**Calculated effective electron mass and band gap for crystals that contain strontium**

This memo covers 7 crystals that contain strontium. For each one the table gives effective electron mass and band gap, as calculated with r2SCAN+rVV10 in the unnamed plane-wave code. The crystal structures had been relaxed beforehand with PBE.

| crystal | structure | electron mass (mₑ) | band gap (eV) |
|---|---|---|---|
| SrCaZr2O6 | Pmm2 | 0.68 | 3.911 |
| SrCaTi2O6 | Pmm2 | 0.70 | 2.455 |
| SrCdAg4O4 | C2 | 0.51 | 0.754 |
| SrCaHf2O6 | Pmm2 | 0.66 | 4.275 |
| SrCaAg4O4 | C2 | 0.95 | 1.634 |
| SrCaSn2O6 | Pmm2 | 0.22 | 1.755 |
| BaSrAg4O4 | C2 | 0.98 | 1.848 |

There is no obvious pattern connecting effective electron mass with band gap in the table. The series SrCaTi2O6 2.455 eV, SrCaZr2O6 3.911 eV, SrCaHf2O6 4.275 eV swaps one element for the next one down its group, and the band gap goes up each time.